# Calculated maximum atomic spin moment and density of states near the Fermi level for point defects in crystals that contain cobalt

For 6 point defects in crystals that contain cobalt, the maximum atomic spin moment and density of states near the Fermi level given below were obtained from LDA calculations performed in SIESTA. The crystal structures had been relaxed beforehand with PBEsol.

<table>
<tr><th>crystal</th><th>crystal structure</th><th>defect</th><th>max. spin moment of an atom (μB)</th><th>DOS within 0.4 eV of the Fermi level (states/eV per atom)</th></tr>
<tr><td>Al5CoW2</td><td>P4/mmm</td><td>Ga-doped, cell of 32 atoms</td><td>1.159</td><td>0.5</td></tr>
<tr><td>Al2Co</td><td>CdI2 type</td><td>Al-on-Co antisite, cell of 27 atoms</td><td>0.002</td><td>0.6</td></tr>
<tr><td>CoO</td><td>R-3m</td><td>Co vacancy, cell of 27 atoms</td><td>2.246</td><td>0.9</td></tr>
<tr><td>FeCo2Ni</td><td>P4/mmm</td><td>25% Cu</td><td>2.558</td><td>1.2</td></tr>
<tr><td>TiCo3</td><td>Cu3Au type</td><td>Mo-doped, cell of 32 atoms</td><td>0.004</td><td>1.3</td></tr>
<tr><td>Co3Ir2</td><td>P-6m2</td><td>25% Ni</td><td>1.592</td><td>1.3</td></tr>
</table>

No clear relation between maximum atomic spin moment and density of states near the Fermi level is apparent in this table.